**Poisson's ratio and formation energy computed for crystals that contain cobalt**

For 8 crystals that contain cobalt, Poisson's ratio and formation energy were calculated with PET-OMat-S using UPET 0.3.1 and are tabulated below.

```
crystal             Poisson's ratio  formation energy (eV/atom)
Co2NiSiGe (P3m1)             0.3363                       -0.30
NbGaCo2 (P4/mmm)             0.3255                       -0.21
Co3SiGe (P3m1)               0.3480                       -0.21
VCo6Ge6 (P6/mmm)             0.2668                       -0.20
CoMoGe2 (P2_1)               0.3117                       -0.09
Co2PCl (P-4m2)               0.3340                       -0.05
Co5Ru3 (P-6m2)               0.2747                        0.12
Co3NiCu8Ag4 (P3m1)           0.3437                        0.21
```

The formation energy is highest for Co3NiCu8Ag4 (0.21 eV/atom) and lowest for Co2NiSiGe (-0.30 eV/atom). These entries show no clear dependence of the formation energy on the Poisson's ratio.

For the 4 crystals that contain germanium, the formation energy averages -0.20 eV/atom. The remaining crystals average 0.02 eV/atom. Co2NiSiGe and Co2PCl have nearly the same Poisson's ratio (0.3363 and 0.3340) but a clearly different formation energy (-0.30 eV/atom and -0.05 eV/atom).